## Crystals with the half-Heusler structure that contain silicon: formation energies

The table lists the formation energies of 8 crystals with the half-Heusler structure that contain silicon, calculated with RPA@r2SCAN in VASP. The structures used here are those relaxed with r2SCAN. Unlike the other columns, the mean atomic mass comes from the formula alone.

```
crystal	formation energy (eV/atom)	mean atomic mass (u)
PtIrSi	-0.6237	138.46
PdPtSi	-0.6192	109.86
NbRhSi	-0.6269	74.63
TiPtSi	-0.9186	90.34
TaIrSi	-0.7068	133.75
ScAuSi	-0.6169	90.00
BaSrSi	-0.3788	84.35
CoPtSi	-0.4125	94.03
```

The formation energy ranges from -0.9186 eV/atom for TiPtSi to -0.3788 eV/atom for BaSrSi. Across these crystals, mean atomic mass and formation energy vary without a clear connection. For TiPtSi the mean atomic mass is 90.34 u and the formation energy is -0.9186 eV/atom. For ScAuSi they are 90.00 u and -0.6169 eV/atom, so only the formation energy differs clearly.